Calculations with PBEsol in GPAW gave the formation energy and band gap of the 8 crystals of space group Pm that contain sulfur listed here.

| crystal | formation energy (eV/atom) | band gap (eV) |
|---|---|---|
| BaPb3S4O12 | -1.5661 | 3.681 |
| Lu4S3O3 | -2.7688 | 2.059 |
| Mg7CdTe2Se2S4 | -1.1029 | 1.564 |
| Fe2TeS3 | -0.5106 | 0.237 |
| Cd4Te3S | -0.3175 | 0.000 |
| Zn2Cd2Te3S | -0.3917 | 0.000 |
| Cu3AgAs4S4 | -0.1505 | 0.000 |
| Zr2Sn2Te3SeS4 | -0.7532 | 0.000 |

A larger band gap generally went together with a lower formation energy. One exception was BaPb3S4O12: its band gap was larger than that of Lu4S3O3 (3.681 eV against 2.059 eV), yet its formation energy was higher (-1.5661 eV/atom against -2.7688 eV/atom). Cu3AgAs4S4 had the highest formation energy in the table (-0.1505 eV/atom), and Lu4S3O3 had the lowest formation energy (-2.7688 eV/atom).

Band gaps calculated with PBEsol are usually smaller than measured ones.